# Crystals that contain sulfur: density, formation energy and volume per atom

For 13 crystals that contain sulfur I ran MACE-MPA-0+D3(BJ) calculations in MACE to get the density, formation energy and volume per atom. The values are in the table.

| crystal | density (g/cm³) | formation energy (eV/atom) | volume per atom (Å³) |
|---|---|---|---|
| HfSO (P2_13) | 8.402 | -2.790 | 14.925 |
| Zr2HfTiS6O2 (C2) | 4.043 | -1.748 | 21.669 |
| ZrHf4Ti3S16 (P-3m1) | 4.870 | -1.557 | 20.767 |
| Hf2PtS6 (C2/m) | 6.740 | -1.204 | 20.378 |
| In2CdS4 (I-4) | 4.379 | -0.671 | 25.479 |
| PbSbS2Br (C2/m) | 5.545 | -0.659 | 28.327 |
| Mg2Cd6Te3Se4S (Cm) | 5.009 | -0.634 | 30.122 |
| NaAg2PS4 (P-42c) | 3.727 | -0.449 | 22.161 |
| ZnBe3Te3S (R3m) | 4.924 | -0.437 | 21.384 |
| Ga2Se3S2 (Cm) | 4.441 | -0.399 | 23.531 |
| Cd4Hg4Te6SeS (Pmm2) | 6.673 | -0.262 | 33.106 |
| Bi5SbTe8S (Cm) | 7.530 | -0.247 | 32.629 |
| Hg3SeS2 (P3m1) | 7.565 | -0.198 | 27.251 |

I get the lowest density for NaAg2PS4 (3.727 g/cm³) and the highest density for HfSO (8.402 g/cm³). There is no clear trend linking the density to the formation energy across these rows. The density hardly separates ZrHf4Ti3S16 from ZnBe3Te3S (4.870 g/cm³ against 4.924 g/cm³), while the formation energy does: -1.557 eV/atom against -0.437 eV/atom.